For 8 point defects in crystals that contain magnesium, the maximum atomic spin moment and maximum gap near the Fermi level given here were obtained from calculations with WC, performed in SIESTA. Prior to these calculations, the structures were relaxed with PBE.

\begin{tabular}{lrrrr}
\hline
crystal & crystal structure & defect & max. spin moment of an atom (μB) & max. gap near the Fermi level (eV) \\
\hline
Na2MgSiO4 & Pc & Na vacancy (site 2 of 2), cell of 31 atoms & 0.144 & 3.7 \\
Ba2MgB6O12 & R-3 & Na-doped, cell of 42 atoms & 0.189 & 5.1 \\
Sr2Li2Mg2O5 & P-3m1 & Sr vacancy, cell of 32 atoms & 0.229 & 3.6 \\
MgZnO2 & P3m1 & Zn vacancy, −1\% biaxial strain in the (0001) plane, cell of 35 atoms & 0.328 & 1.9 \\
Mg4SiGeO8 & P3m1 & Mg vacancy (site 2 of 2), cell of 27 atoms & 0.338 & 3.5 \\
Mg2As2O7 & C2/m & Si-doped, cell of 33 atoms & 0.395 & 2.9 \\
MgGeO3 & R-3 & Ag-doped, cell of 40 atoms & 0.404 & 2.0 \\
MgSbF5 & P2\_1/c & Fe-doped, cell of 28 atoms & 3.662 & 2.2 \\
\hline
\end{tabular}

The table shows a tendency for the maximum gap near the Fermi level to decrease as the maximum atomic spin moment increases, such that crystals with a larger maximum atomic spin moment mostly have a smaller maximum gap near the Fermi level. A counterexample is provided by Si-doped Mg2As2O7 and the Zn vacancy in MgZnO2. With a maximum atomic spin moment of 0.395 μB, Si-doped Mg2As2O7 exceeds the 0.328 μB of the Zn vacancy in MgZnO2 in this respect, yet its maximum gap near the Fermi level is larger: 2.9 eV, as opposed to 1.9 eV for the Zn vacancy in MgZnO2. Of all the entries, Na-doped Ba2MgB6O12 shows the largest maximum gap near the Fermi level (5.1 eV), while the Zn vacancy in MgZnO2 shows the smallest maximum gap near the Fermi level (1.9 eV).